In this experiment 7 crystals of space group Cmce that contain bismuth were calculated with PBE in VASP, and their volume per atom and lattice parameter b are set out below. The mean atomic mass is not a calculated result. It follows directly from the chemical formula.

| crystal | mean atomic mass (u) | volume per atom (Å³) | b (Å) |
|---|---|---|---|
| Sr3NiBi3 | 135.50 | 34.97 | 6.957 |
| YBi2 | 168.96 | 30.76 | 6.324 |
| SrCa2CrBi3 | 120.96 | 34.04 | 6.873 |
| Sr3VBi2Sb | 121.93 | 36.16 | 7.061 |
| SnBi | 163.84 | 30.24 | 6.483 |
| Bi | 208.98 | 32.51 | 6.756 |
| LaBi2 | 185.62 | 33.59 | 6.494 |

The largest lattice parameter b belongs to Sr3VBi2Sb (7.061 Å) and the smallest to YBi2 (6.324 Å). On the whole, the lattice parameter b is larger where the volume per atom is larger. YBi2 and SnBi do not fit the pattern. With 30.76 Å³, YBi2 has a larger volume per atom than SnBi with 30.24 Å³, yet the lattice parameter b of YBi2 (6.324 Å) is smaller than that of SnBi (6.483 Å). The 3 crystals that contain strontium have a mean lattice parameter b of 6.964 Å, the remainder one of 6.514 Å.

Volumes calculated with PBE tend to be a little larger than measured ones, so the densities come out slightly low.